All of the numbers in the following table come from calculations with r2SCAN, run in the unnamed code. They give the ionisation energy and mean nearest-neighbour distance of 7 single layers.

```
crystal	ionisation energy (eV)	mean nearest-neighbour distance (Å)
HfTiGe2Te8	4.9	2.7145
MoTe2	5.1	2.7257
Bi3SbTe6	5.5	3.0583
MoSe2	5.6	2.5309
Ti2PtSe3S3	5.7	2.4138
WMoS4	6.0	2.4043
MoS2	6.1	2.4059
```

- Of all the crystals listed, MoS2 has the highest ionisation energy (6.1 eV) and HfTiGe2Te8 the lowest (4.9 eV).
- The mean nearest-neighbour distance and the ionisation energy generally move in opposite directions here: where the mean nearest-neighbour distance is larger, the ionisation energy is usually lower.
- An exception can be found in Bi3SbTe6 and HfTiGe2Te8. With 3.0583 Å, Bi3SbTe6 has a larger mean nearest-neighbour distance than HfTiGe2Te8 with 2.7145 Å, yet its ionisation energy (5.5 eV) is higher than the ionisation energy of HfTiGe2Te8 (4.9 eV).